# Crystals of space group C2/c and their calculated band gap on the k-point mesh, formation energy, volume per atom and maximum atomic spin moment

The table lists the band gap on the k-point mesh, formation energy, volume per atom and maximum atomic spin moment of 8 crystals of space group C2/c, as calculated with PBE+U in VASP. Zero stands for any gap under 0.1 eV.

```
crystal,gap on the k-point mesh (eV),formation energy (eV/atom),volume per atom (Å³),max. spin moment of an atom (μB)
Ta2Mn2Cr2O9,1.77,-2.62,12.28,4.62
In2FeNiO6,0.00,-1.56,11.30,4.19
Cs3RbFe2O5,2.59,-1.66,23.13,4.11
KFe2F5,2.99,-2.67,15.90,3.79
SrCa3CrO6,1.29,-2.92,13.52,2.06
LiVTl2F6,2.46,-2.77,15.48,1.90
Ba3VAlO6,1.83,-2.99,15.84,1.86
BaInNiF7,3.50,-3.08,14.56,1.84
```

- Among the crystals listed, Ta2Mn2Cr2O9 has the largest maximum atomic spin moment, at 4.62 μB, and BaInNiF7 the smallest, at 1.84 μB.
- The formation energy is mostly higher where the maximum atomic spin moment is larger.
- This tendency is not followed by Ta2Mn2Cr2O9 and In2FeNiO6. Although Ta2Mn2Cr2O9 has the larger maximum atomic spin moment (4.62 μB against 4.19 μB), its formation energy is lower (−2.62 eV/atom against −1.56 eV/atom).
- Averaged over the 3 crystals that contain iron, the maximum atomic spin moment is 4.03 μB. For the other crystals the average is 2.46 μB.

Such calculations give no indication of whether every one of these crystals can be made, and some of them exist only on paper.